The table lists density and mean nearest-neighbour distance for 15 crystals of space group P4mm, calculated with PBE+D3(BJ) in VASP.

```
crystal     density (g/cm³)  mean nearest-neighbour distance (Å)
In4Cu3Sn               8.24                                2.826
Ba2InAuCl8             4.15                                2.719
Ca2CdSnCl8             3.02                                2.702
AuSbSe2                8.19                                2.643
In2IBrO2               6.18                                2.537
CdPbO2                 8.23                                2.268
Sn3PbO4                7.15                                2.249
ScCuCl2F2              3.63                                2.247
Ba2CdSnH8              4.89                                2.199
ZnSn5O6                6.04                                2.185
CaZnSn2O4              5.61                                2.154
ScAuO2                 8.30                                2.146
GaAuO2                 9.38                                2.069
MgSnO3                 4.56                                2.015
TiZnBi2O6              7.68                                1.974
```

Sorting the crystals by mean nearest-neighbour distance does not bring any clear order into their densities. Among these crystals, In4Cu3Sn has the largest mean nearest-neighbour distance, 2.826 Å, and TiZnBi2O6 has the smallest, 1.974 Å.